Table of maximum zone-centre phonon frequency without LO shift, formation energy, volume per atom and density for crystals of space group R3m

Here are maximum zone-centre phonon frequency without LO shift, formation energy, volume per atom and density for 8 crystals of space group R3m. The calculations used PET-OMAD-S and were carried out in UPET.

```
crystal       max. phonon at Γ, no LO shift (cm⁻¹)  formation energy (eV/atom)  volume per atom (Å³)  density (g/cm³)
InBN2                                         1148                       0.041                 10.46              6.1
Ge2SnN4                                        840                      -0.025                 11.06              6.9
MgGeN2                                         811                      -0.491                 11.98              4.3
CdSnAsN                                        405                       0.322                 20.90              6.4
Ga2AsP                                         347                      -0.350                 21.37              4.8
Ca2Zn3Te3Se2                                   266                      -0.843                 30.31              4.5
ZnCuSe2                                        215                      -0.350                 20.96              5.7
HgZnTe2                                        174                      -0.249                 31.22              6.9
```

The densities mostly follow the formation energies. A crystal with a higher formation energy usually has a higher density. InBN2 and HgZnTe2 run against this tendency. The formation energy of InBN2 is higher, at 0.041 eV/atom against -0.249 eV/atom. Yet its density is lower, at 6.1 g/cm³ against 6.9 g/cm³. The formation energy ranges from -0.843 eV/atom for Ca2Zn3Te3Se2 to 0.322 eV/atom for CdSnAsN.